The table lists the density and volume per atom of 10 elemental crystals, calculated with PBE in the unnamed plane-wave code.

<table>
<tr><th>crystal</th><th>structure</th><th>density (g/cm³)</th><th>volume per atom (Å³)</th></tr>
<tr><td>Ta</td><td>Fmmm</td><td>16.36</td><td>18.4</td></tr>
<tr><td>Lu</td><td>bcc</td><td>9.79</td><td>29.7</td></tr>
<tr><td>Cd</td><td>Cmmm</td><td>7.80</td><td>23.9</td></tr>
<tr><td>Ti</td><td>P6/mmm</td><td>4.63</td><td>17.2</td></tr>
<tr><td>P</td><td>P-6c2</td><td>3.12</td><td>16.5</td></tr>
<tr><td>P</td><td>P-4n2</td><td>2.45</td><td>21.0</td></tr>
<tr><td>Cs</td><td>R-3m</td><td>1.89</td><td>117.0</td></tr>
<tr><td>Si</td><td>Pmna</td><td>1.75</td><td>26.6</td></tr>
<tr><td>Rb</td><td>P6/mmm</td><td>1.55</td><td>91.7</td></tr>
<tr><td>B</td><td>I4/mcm</td><td>1.51</td><td>11.9</td></tr>
</table>

The highest density belongs to Ta (16.36 g/cm³) and the lowest to B (1.51 g/cm³). In this table the density and the volume per atom show no clear relation. Recall that density equals mean atomic mass divided by volume per atom. For masses in u and volumes in Å³ the conversion factor to g/cm³ is 1.6605.